For 10 crystals of space group R-3m, the volume per atom and density were calculated with HSE06 using the unnamed code, and the results are collected below. The mean atomic mass was obtained from the formula of each crystal, not calculated.

| crystal | mean atomic mass (u) | volume per atom (Å³) | density (g/cm³) |
|---|---|---|---|
| ZnCN2 | 26.4 | 10.8 | 4.06 |
| Sn2TeS3 | 76.9 | 26.2 | 4.88 |
| CaZrN2 | 39.8 | 13.2 | 5.02 |
| Pb2Se3S | 113.9 | 28.8 | 6.56 |
| CaHfN2 | 61.6 | 13.0 | 7.88 |
| Bi | 209.0 | 36.0 | 9.64 |
| NbAuN2 | 79.5 | 13.2 | 9.97 |
| Cu5Pt3 | 112.9 | 13.4 | 14.00 |
| Ag5Pt3 | 140.6 | 16.4 | 14.23 |
| Au5Pt3 | 196.3 | 16.6 | 19.68 |

Values of volume per atom range from 10.8 Å³ for ZnCN2 to 36.0 Å³ for Bi. The volume per atom is usually larger where the mean atomic mass is higher.

Compared with Sn2TeS3, Cu5Pt3 has a higher mean atomic mass (112.9 u versus 76.9 u) and yet a smaller volume per atom (13.4 Å³ versus 26.2 Å³). The same kind of exception is seen for Au5Pt3 relative to Pb2Se3S. The mean atomic mass of Au5Pt3 is higher at 196.3 u versus 113.9 u, yet its volume per atom of 16.6 Å³ is smaller than the 28.8 Å³ found for Pb2Se3S. The mean volume per atom is 12.6 Å³ among the 4 crystals that contain nitrogen and 22.9 Å³ among the rest.